**Films with (001) faces: electron affinity, ionisation energy and net spin moment per atom**

We ran PBEsol calculations in GPAW on 6 films with (001) faces, and what you see in the table are the resulting electron affinity, ionisation energy and net spin moment per atom.

| crystal | crystal structure | film | electron affinity (eV) | ionisation energy (eV) | net moment per atom (μB) |
|---|---|---|---|---|---|
| KFeCl3(001) | Pnma | 7.1 Å | 3.89 | 3.94 | 0.800 |
| RbFeS2(001) | C2/c | 7.2 Å | 4.40 | 4.41 | 0.583 |
| Hf3V2O10(001) | – | 8 Å, V at the surface | 4.14 | 4.82 | 0.133 |
| TaFeO4(001) | P2_1/c | 5.1 Å | 5.72 | 5.95 | 0.832 |
| CrO2(001) | P4_2/mnm | 5.8 Å | 5.56 | 6.13 | 0.667 |
| MnO2(001) | Pnma | 4.6 Å | 5.90 | 6.47 | 1.000 |

Among these crystals, MnO2(001) has the largest net spin moment per atom, 1.000 μB, while Hf3V2O10(001) has the smallest, 0.133 μB. Now compare net spin moment per atom with electron affinity: crystals with a larger net spin moment per atom mostly have a larger electron affinity too. Not every crystal fits, though. KFeCl3(001) has a net spin moment per atom of 0.800 μB against 0.583 μB for RbFeS2(001), but its electron affinity, at 3.89 eV, is smaller than the 4.40 eV of RbFeS2(001).